The table lists the band gap and electron affinity of 10 films with (11-20) faces, which we calculate with HISS in the unnamed plane-wave code. The structures come from a prior relaxation with r2SCAN.

```
crystal            crystal structure    film  band gap (eV)  electron affinity (eV)
Ca2SF2(11-20)                  P-3m1   9.7 Å          4.296                   1.199
MgZn2N2(11-20)                 P-3m1   9.9 Å          2.120                   3.091
Al3GaP2N2(11-20)                P3m1   7.0 Å          2.789                   3.275
ZnMoN2(11-20)               P6_3/mmc   5.8 Å          1.081                   3.349
Al3InBAs5(11-20)                 R3m   3.9 Å          2.350                   3.622
PbTe(11-20)                NiAs type  11.2 Å          0.363                   4.338
CuSiAsS(11-20)                   R3m   7.5 Å          1.521                   4.577
Ga4BSb2As3(11-20)                R3m   6.0 Å          0.722                   4.713
GaInF6(11-20)                    R-3  12.9 Å          6.728                   5.498
MnNiF6(11-20)                    R-3   4.9 Å          3.240                   7.657
```

Across the table, the electron affinity gives no clear guide to the band gap. Splitting the table, we find a mean band gap of 4.755 eV for the 3 crystals that contain fluorine and of 1.564 eV for all others.